**Crystals of two elements: volume per atom and density**

The table below gives the volume per atom and density of 8 crystals of two elements, calculated with SevenNet-l3i5 in SevenNet 0.13.0. Unlike the other values, the mean atomic mass is fixed by the formula and was not calculated.

\begin{tabular}{lrrrr}
\hline
crystal & structure & volume per atom (Å³) & density (g/cm³) & mean atomic mass (u) \\
\hline
ReW2 & Fmmm & 15.9 & 19.31 & 184.6 \\
Pd3Pt2 & Immm & 15.5 & 15.19 & 141.9 \\
Cu4Pt & R-3m & 13.0 & 11.51 & 89.9 \\
Gd2O3 & R-3c & 15.6 & 7.71 & 72.5 \\
Nb6C5 & C2/m & 12.4 & 7.50 & 56.1 \\
Fe2P & P-62m & 11.2 & 7.08 & 47.6 \\
GeO2 & C2/m & 11.3 & 5.12 & 34.9 \\
Al3Cu2 & P-3m1 & 14.9 & 4.63 & 41.6 \\
\hline
\end{tabular}

The volumes per atom and mean atomic masses broadly rise together: crystals with a larger volume per atom mostly show a higher mean atomic mass. One departure from the tendency involves Al3Cu2 and Nb6C5. Although Al3Cu2 has the larger volume per atom of the two, at 14.9 Å³ against 12.4 Å³, its mean atomic mass of 41.6 u is lower than the 56.1 u of Nb6C5. At 15.9 Å³, the volume per atom of ReW2 is the largest in the table. The volume per atom of Fe2P, at 11.2 Å³, is the smallest.